# Crystals that contain silicon: calculated densities of states near the Fermi level

The table lists the densities of states near the Fermi level of 8 crystals that contain silicon, which we calculate with vdW-DF3-opt1 in Quantum ESPRESSO. A relaxation with r2SCAN provides the crystal structures for these calculations. Unlike the other columns, the mean atomic mass follows directly from the formula.

```
crystal,mean atomic mass (u),DOS within 0.2 eV of the Fermi level (states/eV per atom)
Si7Ge (R3),33.65,0.098
BaMgSi (P4/nmm),63.24,0.117
Si7C (R3),26.08,0.124
Cu2SiTe3 (Imm2),89.66,0.133
Si5C3 (Pmm2),22.06,0.208
BaSi2 (CdI2 type),64.50,0.325
ZrTi3Si3Ge (Pm),48.96,0.390
Ni2Si (antifluorite),48.49,0.686
```

The density of states near the Fermi level is highest for Ni2Si, at 0.686 states/eV per atom, and lowest for Si7Ge, at 0.098 states/eV per atom. In this table, density of states near the Fermi level and mean atomic mass show no clear relation.